# Crystals that contain chromium and their calculated maximum atomic spin moment and minimum optical phonon frequency

This table contains the maximum atomic spin moment and minimum optical phonon frequency of 19 crystals that contain chromium. All values were obtained from calculations with PBE in VASP 6.6.1.

```
crystal      structure  max. spin moment of an atom (μB)  min. optical phonon at Γ (cm⁻¹)
CrBrCl          P4/nmm                              3.78                           -152.8
CrFeO3             R-3                              3.76                            149.2
Cr2PCl           P-4m2                              3.65                             65.8
CrFeO3             R3c                              3.63                            172.7
LiCrAsI           P3m1                              3.10                             79.9
CrAgTe2            R3m                              3.09                             51.7
LiCrAsBr          P3m1                              3.08                             83.2
LiCrAsCl          P3m1                              3.07                             99.8
NaCrSe2           R-3m                              3.01                            117.9
Cs2CrAgCl6       P-3m1                              2.87                             37.8
Na2CrInO4         C2/m                              2.85                            152.6
NaCrP2S7            C2                              2.80                             29.4
TaCrO4            Cmmm                              2.78                             63.7
CrAl3       Cu3Au type                              2.52                            222.1
VCrO4           I4_1md                              2.45                           -134.2
CrSi2         fluorite                              2.44                            254.8
Cr2AsP           P-6m2                              2.25                            197.6
CrIr3       Cu3Au type                              1.75                            120.2
MnCrB8            C2/m                              0.62                           -180.9
```

Among these crystals, the minimum optical phonon frequency is highest for CrSi2 (254.8 cm⁻¹) and lowest for MnCrB8 (-180.9 cm⁻¹). No clear connection between the maximum atomic spin moment and the minimum optical phonon frequency can be discerned in these data.

Replacing one element by the next member of its group, as in LiCrAsCl 99.8 cm⁻¹, LiCrAsBr 83.2 cm⁻¹, LiCrAsI 79.9 cm⁻¹, lowers the minimum optical phonon frequency at each step. In maximum atomic spin moment, VCrO4 and CrSi2 are almost equal, at 2.45 μB and 2.44 μB. In minimum optical phonon frequency, by contrast, they differ distinctly, at -134.2 cm⁻¹ and 254.8 cm⁻¹. It should be borne in mind that a negative frequency in the table stands for an imaginary one, and that an imaginary frequency means the structure is not stable in the form considered.